Table of mean nearest-neighbour distance, density and formation energy for a set of crystals that contain indium

For this screening we calculated the mean nearest-neighbour distance, density and formation energy of 15 crystals that contain indium using PET-OMAD-S as implemented in UPET, and the results are collected in the table. Mean atomic masses are included for reference. They come from the formulas, not from the calculations.

| crystal | mean nearest-neighbour distance (Å) | density (g/cm³) | mean atomic mass (u) | formation energy (eV/atom) |
|---|---|---|---|---|
| Sc3GaInN5 (Cm) | 2.183 | 5.8 | 38.94 | -1.2168 |
| Y3AlIn2N6 (P4mm) | 2.211 | 6.5 | 50.62 | -0.9984 |
| CsInSe2 (I4/mcm) | 2.856 | 5.2 | 101.42 | -0.9029 |
| YIn2N3 (Immm) | 2.325 | 7.6 | 60.09 | -0.5265 |
| AlIn2As2P (P3m1) | 2.505 | 4.8 | 72.91 | -0.2631 |
| AlGaIn2As4 (P3m1) | 2.505 | 5.1 | 78.25 | -0.2572 |
| GaInAs2 (Pm) | 2.509 | 5.5 | 83.60 | -0.2340 |
| GaInAsP (P3m1) | 2.431 | 5.0 | 72.61 | -0.2325 |
| AlIn6As7 (I-4m2) | 2.602 | 5.4 | 88.60 | -0.2238 |
| InAu2Pd (P3m1) | 2.757 | 14.5 | 153.79 | -0.1093 |
| GaInBP3 (P3m1) | 2.194 | 4.3 | 48.05 | -0.0328 |
| In4Ag3Au2Sn (Amm2) | 2.929 | 10.5 | 129.55 | -0.0328 |
| In2Ag2Sn (Cm) | 2.920 | 8.7 | 112.82 | 0.0338 |
| GaInAsN (R3m) | 2.238 | 6.1 | 68.37 | 0.1587 |
| InBC (P6_3/mmc) | 2.026 | 6.2 | 45.88 | 0.4210 |

There is a general tendency for a larger mean nearest-neighbour distance to come with a higher mean atomic mass, with some exceptions. Compare InAu2Pd with In2Ag2Sn: the mean atomic mass is higher for InAu2Pd (153.79 u against 112.82 u), while the mean nearest-neighbour distance is smaller (2.757 Å against 2.920 Å). In4Ag3Au2Sn stands out with the largest mean nearest-neighbour distance in the table (2.929 Å), and InBC has the smallest mean nearest-neighbour distance (2.026 Å).